This table covers 9 crystals of four elements. Listed are maximum atomic spin moments, calculated at the PBEsol level with GPAW. Before the calculations, each structure was relaxed with PBE. Mean atomic mass is taken from the formula and is not an output of the calculations.

```
crystal,structure,max. spin moment of an atom (μB),mean atomic mass (u)
TiCo6Si3Ge3,P3m1,0.0,54.12
Zr3VCN3,Amm2,0.5,47.33
KNaNiF4,I4mm,1.6,28.11
Sr2NiWO6,I4/m,1.6,51.38
Fe8Te6SeS,Amm2,1.8,82.71
SrCaFe2O6,P4/mmm,2.8,33.54
Y2MnNiO6,P-6m2,3.4,38.74
MnFeBi2O6,R3,3.6,62.47
ZrFe2PbO6,R3,3.7,50.61
```

Across these crystals, maximum atomic spin moment and mean atomic mass vary without a clear connection. The 5 crystals that contain oxygen have a mean maximum atomic spin moment of 3.0 μB. The others average 1.0 μB.